For 10 point defects in crystals that contain germanium, the outward shift of the neighbours, defect formation energy and maximum shift of a host atom were calculated in UPET 0.3.1 at the PET-OMat-S level and are listed below.

```
crystal     crystal structure                                                       defect  mean outward shift of neighbours (Å)  defect formation energy (eV)  max. shift of a host atom (Å)
Li2AuGe                 F-43m  Au-on-Li antisite (next to 4 Ge and 4 Li), cell of 32 atoms                                -0.011                         0.831                          0.087
Si4GeSnC4                P3m1            Ge-on-Si antisite (site 2 of 4), cell of 30 atoms                                 0.084                         0.959                          0.088
Si4Ge3Sn                   Cm                          Ge-on-Sn antisite, cell of 32 atoms                                -0.115                        -0.371                          0.143
VW4Si7Ge3                  Cm                    W vacancy (site 3 of 4), cell of 29 atoms                                -0.045                         3.264                          0.161
LaCu2Ge2               I4/mmm                                 Ge vacancy, cell of 24 atoms                                -0.154                         1.935                          0.170
SiGeO4                   Pmmm                   Si vacancy (site 1 of 2), cell of 35 atoms                                 0.146                        13.582                          0.213
CdCu2GeSe4              I-42m                                 Cd vacancy, cell of 31 atoms                                -0.213                         1.481                          0.222
Si2GeC                  P-4m2                                 Ge vacancy, cell of 31 atoms                                -0.241                        -1.202                          0.469
Si3Ge7                   Imm2         Si vacancy (next to 2 Ge and 2 Si), cell of 29 atoms                                -0.343                         2.846                          0.489
SiGe4Sn3                   Cm                   Sn vacancy (site 3 of 3), cell of 31 atoms                                -0.307                         1.639                          0.642
```

The largest outward shift of the neighbours in the table belongs to the Si vacancy in SiGeO4 (0.146 Å), the smallest to the Si vacancy in Si3Ge7 (-0.343 Å). Outward shift of the neighbours and maximum shift of a host atom tend to move in opposite directions here, with some exceptions. One exception: the Si vacancy in SiGeO4 has the larger outward shift of the neighbours (0.146 Å against -0.115 Å for the Ge-on-Sn antisite in Si4Ge3Sn), yet its maximum shift of a host atom (0.213 Å) is larger than that of the Ge-on-Sn antisite in Si4Ge3Sn (0.143 Å).

The defects are neutral, and their energies are for atoms exchanged with the pure elements.